Below are the shortest interatomic distance and density for 12 crystals of the CdI2 type. All values are my own calculations, done with r2SCAN+rVV10 in the unnamed code.

```
crystal  shortest distance (Å)  density (g/cm³)
SiO2                      1.79             3.56
PbO2                      2.21             9.25
CeO2                      2.26             5.80
PtS2                      2.39             7.68
TiS2                      2.42             3.22
PtSe2                     2.52             9.25
TiSe2                     2.55             5.17
ZrS2                      2.56             3.77
NiTe2                     2.58             7.68
SiTe2                     2.71             5.61
CdI2                      3.00             5.65
PbI2                      3.24             6.03
```

Of all entries, PbI2 comes out with the largest shortest interatomic distance (3.24 Å). The smallest shortest interatomic distance is that of SiO2, at 1.79 Å. Set side by side, the shortest interatomic distances and densities of these crystals show no clear pattern. For ZrS2 I get a shortest interatomic distance of 2.56 Å and for NiTe2 one of 2.58 Å, so nearly the same. Their densities, 3.77 g/cm³ and 7.68 g/cm³, are clearly apart.